Data on zirconium vacancies: density of states near the Fermi level and maximum shift of a host atom

Listed here are 15 zirconium vacancies with their density of states near the Fermi level and maximum shift of a host atom, all calculated with PBEsol using the unnamed plane-wave code.

| crystal | crystal structure | defect | DOS within 0.4 eV of the Fermi level (states/eV per atom) | max. shift of a host atom (Å) |
|---|---|---|---|---|
| ZrTi4N5 | R-3m | Zr vacancy, cell of 39 atoms | 0.369 | 0.07 |
| ZrTiN | Cmmm | Zr vacancy, cell of 23 atoms | 0.639 | 0.07 |
| ZrNi3 | P6_3/mmc | Zr vacancy, cell of 23 atoms | 1.142 | 0.08 |
| Zr2Ti3N5 | R-3m | Zr vacancy, cell of 39 atoms | 0.349 | 0.08 |
| Zr2Hf3N5 | R-3m | Zr vacancy, cell of 29 atoms | 0.260 | 0.08 |
| ZrHf2C3 | P-3m1 | Zr vacancy, cell of 23 atoms | 0.298 | 0.09 |
| Zr3HfN4 | Imm2 | Zr vacancy (site 1 of 2), cell of 31 atoms | 0.270 | 0.09 |
| Zr3InN2 | P6_3/mmc | Zr vacancy (3-fold site), cell of 35 atoms | 0.423 | 0.10 |
| ZrHfN | Pmn2_1 | Zr vacancy, cell of 23 atoms | 0.569 | 0.11 |
| Zr4CN3 | P4/mmm | Zr vacancy (site 2 of 3), +2.4% biaxial strain in the (001) plane, cell of 31 atoms | 0.262 | 0.11 |
| ZrHfTi2N4 | C2/m | Zr vacancy, cell of 31 atoms | 0.322 | 0.13 |
| Zr5Sn2C3 | R-3m | Zr vacancy (site 3 of 3), cell of 29 atoms | 0.338 | 0.15 |
| ZrAs | P6_3/mmc | Zr vacancy, cell of 31 atoms | 0.392 | 0.15 |
| Zr2TaGe2 | P4/mbm | Zr vacancy, cell of 39 atoms | 0.542 | 0.23 |
| ZrTiH2 | Pmmm | Zr vacancy, cell of 31 atoms | 0.617 | 0.30 |

No clear pattern links the density of states near the Fermi level to the maximum shift of a host atom in these data. Of the crystals listed, 9 contain nitrogen. Their mean maximum shift of a host atom is 0.09 Å, compared with 0.17 Å for the others.